# Crystals of space group P4/nmm: calculated band gap and minimum optical phonon frequency

For 16 crystals of space group P4/nmm, the band gap and minimum optical phonon frequency were calculated with PBEsol in Quantum ESPRESSO 7.5. The results are given in the following table. It should be kept in mind that the mean atomic mass follows from the composition and was not calculated.

```
crystal      band gap (eV)  min. optical phonon at Γ (cm⁻¹)  mean atomic mass (u)
LaTeCl               0.428                            60.82                 100.7
BaSrF4               6.681                            64.25                  50.2
LiAgSb2              0.000                           -46.44                  89.6
KLaTiO4              2.443                            61.13                  41.4
CuW                  0.000                            87.69                 123.7
BaLiTeF              2.531                            70.51                  72.7
KNaTe                1.980                            58.78                  63.2
NaLaSO               3.144                            58.98                  52.5
HfTaC2               0.000                           112.69                  95.9
YClO                 4.859                            98.81                  46.8
LaRuSi               0.000                            97.41                  89.4
KMgSb                1.310                            76.07                  61.7
BaAgTeF              1.545                            34.52                  97.9
BaICl                3.454                            51.24                  99.9
ZnPbO2               0.316                          -121.86                  76.1
Na2GaH4ClO4          4.119                            72.45                  18.3
```

Of the crystals in the table, HfTaC2 has the highest minimum optical phonon frequency, at 112.69 cm⁻¹, and ZnPbO2 has the lowest, at -121.86 cm⁻¹. Comparing minimum optical phonon frequency with mean atomic mass across the table does not reveal a consistent trend. For YClO and LaRuSi, the minimum optical phonon frequency differs only slightly (98.81 cm⁻¹ against 97.41 cm⁻¹), whereas the mean atomic mass differs markedly (46.8 u against 89.4 u).

The table reports phonon frequencies, with imaginary frequencies given as negative values. A negative entry therefore signals that the structure is not stable in its present form.